Table of density and mean nearest-neighbour distance for crystals that contain tin

My calculations with SevenNet-0 in SevenNet gave the density and mean nearest-neighbour distance of the 12 crystals that contain tin shown in the table. The column with the mean atomic mass only depends on the formula, so it is not a calculated result.

```
crystal             density (g/cm³)  mean nearest-neighbour distance (Å)  mean atomic mass (u)
Cu3Au4PdSn4 (C2/m)             11.3                                 2.74                129.98
Zn3Pt3Sn2 (Pm)                 11.1                                 2.60                127.35
Ag2PdSn (Pm)                    9.9                                 2.84                110.22
Hf3SnO8 (Pmm2)                  9.4                                 2.05                 65.18
ZnSnN2 (R3m)                    6.3                                 2.07                 53.03
Zn2SiSnO6 (R3)                  6.1                                 1.89                 37.35
Ge2SnN4 (Cc)                    5.9                                 1.89                 45.71
Ge3SnTe3Se (Cm)                 5.8                                 2.81                 99.80
NaSn2 (I4/mmm)                  5.2                                 3.23                 86.80
Cu2ZnSnS4 (I-42m)               4.5                                 2.34                 54.93
Si3Sn (Pmma)                    3.6                                 2.42                 50.74
Li2CdSnS4 (Pmn2_1)              3.3                                 2.44                 46.66
```

There is a rough trend in the table. The crystals with a larger mean nearest-neighbour distance usually also have a higher mean atomic mass. I noticed at least one case that does not fit. With 2.44 Å, the mean nearest-neighbour distance of Li2CdSnS4 is larger than the 2.05 Å of Hf3SnO8, but the mean atomic mass of Li2CdSnS4 is lower, at 46.66 u against 65.18 u. Likewise, NaSn2 has a larger mean nearest-neighbour distance than Cu3Au4PdSn4 (3.23 Å and 2.74 Å), while the mean atomic mass I calculated for NaSn2, 86.80 u, is lower than the 129.98 u I got for Cu3Au4PdSn4.